Crystals of space group Cmcm: maximum atomic spin moments

Here we collect calculated maximum atomic spin moments for 8 crystals of space group Cmcm. The calculations used LDA and were run in CP2K. The crystal structures had been relaxed with PBEsol before these calculations. No calculation was needed for the mean atomic mass, since it follows from the formula.

```
crystal  mean atomic mass (u)  max. spin moment of an atom (μB)
NiHO2                   22.92                              0.30
NiSO4                   25.79                              1.60
MnB                     32.87                              1.87
AlFeCo2                 50.17                              2.87
VSe                     64.96                              2.50
FeSb                    88.80                              1.74
VTe                     89.27                              2.37
MnTe                    91.27                              3.99
```

Crystals with a higher mean atomic mass mostly have a larger maximum atomic spin moment as well, though this is a tendency and not a strict rule. The trend does not hold for FeSb and AlFeCo2. The mean atomic mass is 88.80 u for FeSb and 50.17 u for AlFeCo2, while the maximum atomic spin moment is 1.74 μB and 2.87 μB respectively, so the maximum atomic spin moment of FeSb is smaller. MnTe has the largest maximum atomic spin moment in the table (3.99 μB), and NiHO2 the smallest (0.30 μB).